Results for crystals of space group R3: Poisson's ratio and heat capacity at 300 K

You'll find 16 crystals of space group R3 listed below together with their Poisson's ratio and heat capacity at 300 K, each calculated with PET-OMAD-S using UPET 0.3.1.

| crystal | Poisson's ratio | isobaric heat capacity at 300 K (J/(K·mol of atoms)) |
|---|---|---|
| Mg2TiSnO6 | 0.2849 | 19.0 |
| Co3NiSi4 | 0.2883 | 21.7 |
| AlGa3O6 | 0.2928 | 18.4 |
| Ca3Ga3GeSn2H3 | 0.2635 | 20.6 |
| Co3PdSi4 | 0.3158 | 22.2 |
| Ba2SrAl3Ge3H3 | 0.2051 | 19.4 |
| Co3PtSi4 | 0.3352 | 22.3 |
| BaSr2Al3Si3H3 | 0.2011 | 18.7 |
| TiCd2SnO6 | 0.3674 | 20.3 |
| Co3IrSi4 | 0.3145 | 22.0 |
| Ru4Si3Ge | 0.3025 | 22.3 |
| Sr3Ga3SiGe2H3 | 0.2179 | 19.8 |
| Ca3Ga3Ge2SnH3 | 0.2492 | 20.3 |
| Ba3Al3Si2GeH3 | 0.1981 | 19.0 |
| BaSr2Al3Ge3H3 | 0.2059 | 19.4 |
| Sr3Ga3Si2GeH3 | 0.2106 | 19.5 |

Of all the crystals here, TiCd2SnO6 has the highest Poisson's ratio (0.3674) and Ba3Al3Si2GeH3 the lowest (0.1981). In most cases a higher Poisson's ratio goes with a higher heat capacity at 300 K, although there are exceptions. AlGa3O6 goes against this: its Poisson's ratio is higher than that of Sr3Ga3Si2GeH3 (0.2928 against 0.2106), yet its heat capacity at 300 K is lower (18.4 J/(K·mol of atoms) against 19.5 J/(K·mol of atoms)). In Co3NiSi4 0.2883, Co3PdSi4 0.3158, Co3PtSi4 0.3352, where only one element moves down its group, the Poisson's ratio goes up steadily. Split the table into the 8 crystals that contain hydrogen and the rest, and the mean Poisson's ratio is 0.2189 in the first group and 0.3127 in the second.